# Crystals that contain tellurium: calculated density, minimum optical phonon frequency, band gap and mean nearest-neighbour distance

Covered here: 9 crystals that contain tellurium, each with its density, minimum optical phonon frequency, band gap and mean nearest-neighbour distance as calculated by AM05 in VASP.

| crystal | structure | density (g/cm³) | min. optical phonon at Γ (cm⁻¹) | band gap (eV) | mean nearest-neighbour distance (Å) |
|---|---|---|---|---|---|
| SnPb3Te4 | C2/m | 7.84 | 34.73 | 0.45 | 3.1851 |
| Ge2TeSe | P4/mmm | 6.13 | −105.29 | 0.00 | 2.8761 |
| CdTe | wurtzite | 5.75 | 27.93 | 0.72 | 2.8229 |
| MgTe | wurtzite | 3.73 | 38.53 | 2.44 | 2.7992 |
| AlAgTe2 | P3m1 | 6.17 | 57.91 | 0.00 | 2.7340 |
| Mg3ZnTe4 | P-43m | 4.16 | 53.17 | 1.89 | 2.7130 |
| AlCuTe2 | P3m1 | 5.26 | 34.97 | 0.00 | 2.5586 |
| Ga3CuP2Te2 | P-4m2 | 5.24 | 51.44 | 0.32 | 2.4384 |
| Be4Te3O | P-43m | 5.19 | 98.54 | 0.00 | 2.0303 |

Mean nearest-neighbour distance and minimum optical phonon frequency tend to move in opposite directions here: where the mean nearest-neighbour distance is larger, the minimum optical phonon frequency is usually lower. AlAgTe2 and AlCuTe2 run against this tendency: AlAgTe2 has the larger mean nearest-neighbour distance of the two (2.7340 Å against 2.5586 Å), yet its minimum optical phonon frequency is higher (57.91 cm⁻¹ against 34.97 cm⁻¹).

Phonon frequencies below zero in the table are imaginary frequencies. Their presence means the structure cannot be stable as it stands.